Volume per atom and longitudinal speed of sound of crystals of 5 elements

What follows is a table of 10 crystals of 5 elements with their volume per atom and longitudinal speed of sound. None of the values is measured. All were calculated at the SevenNet-0 level using SevenNet.

| crystal | volume per atom (Å³) | longitudinal speed of sound (km/s) |
|---|---|---|
| ZnAg2GeSe2S2 (Fmm2) | 23.938 | 3.642 |
| ZrTiTaNiSi4 (Pm) | 15.742 | 5.439 |
| ZrSi2GeN4O2 (P1) | 13.961 | 6.455 |
| Ba2CaNb4PbO12 (I4/mmm) | 13.945 | 6.194 |
| BaSrCuWO6 (I-4) | 13.577 | 4.923 |
| Mg3Si2Ge2SnN8 (P1) | 12.232 | 7.116 |
| Y2Sc4Al3InN10 (C2/m) | 11.471 | 8.088 |
| K2Li8TaNbO10 (P1) | 11.402 | 5.553 |
| Hf2Ti2NbC3N2 (Imm2) | 11.183 | 7.145 |
| YAl4Ga2InO12 (R3) | 10.398 | 7.314 |

Of all the crystals listed, Y2Sc4Al3InN10 has the highest longitudinal speed of sound (8.088 km/s) and ZnAg2GeSe2S2 the lowest (3.642 km/s). There is an inverse tendency here: a larger volume per atom usually comes with a lower longitudinal speed of sound. The tendency does not always hold. For ZrSi2GeN4O2 the volume per atom is 13.961 Å³, for BaSrCuWO6 it is 13.577 Å³. The longitudinal speed of sound of ZrSi2GeN4O2 is 6.455 km/s, which is higher than the 4.923 km/s of BaSrCuWO6. A second exception concerns Mg3Si2Ge2SnN8 and K2Li8TaNbO10. Mg3Si2Ge2SnN8 has the larger volume per atom, 12.232 Å³ against 11.402 Å³, yet its longitudinal speed of sound is higher than that of K2Li8TaNbO10, 7.116 km/s against 5.553 km/s.